### Crystals of space group I4_1md: calculated density, lattice parameter c and c-axis product of resistivity and mean free path

We calculated the density, lattice parameter c and c-axis product of resistivity and mean free path of 7 crystals of space group I4_1md with r2SCAN, using the unnamed plane-wave code, and the results are collected in the table.

| crystal | density (g/cm³) | c (Å) | c-axis product of resistivity and mean free path (×10⁻¹⁶ Ω m²) |
|---|---|---|---|
| WMoN | 13.566 | 7.8769 | 10.425 |
| WMoC | 13.136 | 7.9887 | 12.029 |
| TiWN | 11.439 | 7.9371 | 15.749 |
| VMoN | 8.018 | 7.7274 | 15.003 |
| ZrMoC | 7.443 | 8.9312 | 24.520 |
| TiMoN | 7.300 | 8.0343 | 17.631 |
| TiMoSi | 5.883 | 7.9351 | 32.413 |

The c-axis product of resistivity and mean free path spans from 10.425 ×10⁻¹⁶ Ω m² for WMoN up to 32.413 ×10⁻¹⁶ Ω m² for TiMoSi. As a rule, though not a strict one, the crystals with a higher density are those with a smaller c-axis product of resistivity and mean free path. The tendency does not always hold. For TiWN the density is 11.439 g/cm³, for VMoN it is 8.018 g/cm³. The c-axis product of resistivity and mean free path of TiWN is 15.749 ×10⁻¹⁶ Ω m², which is larger than the 15.003 ×10⁻¹⁶ Ω m² of VMoN.